The table lists the calculated effective electron mass, band gap, effective hole mass and lattice parameter c of 6 crystals of space group R3 that contain oxygen, obtained with SCAN in VASP.

| crystal | electron mass (mₑ) | band gap (eV) | hole mass (mₑ) | c (Å) |
|---|---|---|---|---|
| ScAl2BiO6 | 0.586 | 3.3 | 1.5 | 13.1683 |
| Al3InO6 | 0.388 | 4.4 | 2.1 | 13.2859 |
| Al3BiO6 | 0.617 | 3.1 | 1.7 | 13.3609 |
| Sc2AlBiO6 | 0.764 | 3.2 | 1.8 | 13.9518 |
| YAlIn2O6 | 0.324 | 2.9 | 2.0 | 14.3421 |
| Sc3BiO6 | 1.230 | 3.3 | 7.7 | 14.4212 |

Crystals with a larger lattice parameter c generally have a larger effective hole mass. The tendency does not hold for Sc2AlBiO6 and Al3InO6: the lattice parameter c of Sc2AlBiO6 is larger (13.9518 Å against 13.2859 Å), while its effective hole mass is smaller (1.8 mₑ against 2.1 mₑ). Sc3BiO6 has the largest lattice parameter c in the table, at 14.4212 Å, and ScAl2BiO6 the smallest, at 13.1683 Å.